Comparison of crystals of space group Pmc2_1 that contain germanium by mean nearest-neighbour distance, lattice parameter b, lattice parameter c and formation energy

We calculated the mean nearest-neighbour distance, lattice parameter b, lattice parameter c and formation energy for 6 crystals of space group Pmc2_1 that contain germanium using LDA in the unnamed plane-wave code, and the results are gathered in the table.

```
crystal  mean nearest-neighbour distance (Å)  b (Å)  c (Å)  formation energy (eV/atom)
NiRuGe2                                 2.36  6.099   5.68                       -0.34
NiIrGe2                                 2.36  5.924   5.40                       -0.37
NiPdGe2                                 2.37  5.947   5.47                       -0.44
Pt2SiGe                                 2.42  5.969   5.63                       -0.61
NiPtGe2                                 2.37  5.928   5.46                       -0.45
CoNiGe2                                 2.29  5.794   5.19                       -0.38
```

The largest lattice parameter b in the table belongs to NiRuGe2, at 6.099 Å. At the other end, CoNiGe2 has the smallest lattice parameter b, at 5.794 Å. The ranking by lattice parameter c and the ranking by lattice parameter b are identical for every crystal in the table.